Listed are 8 crystals that contain platinum together with their density of states near the Fermi level and volume per atom. The numbers come from calculations with PBEsol, run in GPAW.

| crystal | structure | DOS within 0.2 eV of the Fermi level (states/eV per atom) | volume per atom (Å³) |
|---|---|---|---|
| Ba2NiPtS6 | P3m1 | 0.128 | 21.694 |
| Zn3Ga2Pt3 | Pmm2 | 0.327 | 14.515 |
| NiPt2RuGe4 | Pm | 0.380 | 15.151 |
| Al4Ni3Pt | Cmmm | 0.399 | 12.447 |
| La2Hg3Pt3 | Amm2 | 0.535 | 22.181 |
| YPt | Pnma | 0.568 | 21.355 |
| TiTaZnPt | P4mm | 0.960 | 15.608 |
| PtRu3 | Imm2 | 1.068 | 13.723 |

In this table the density of states near the Fermi level and the volume per atom show no clear relation to each other. The volume per atom spans a range from 12.447 Å³ for Al4Ni3Pt up to 22.181 Å³ for La2Hg3Pt3, which mark the smallest and largest values in the set.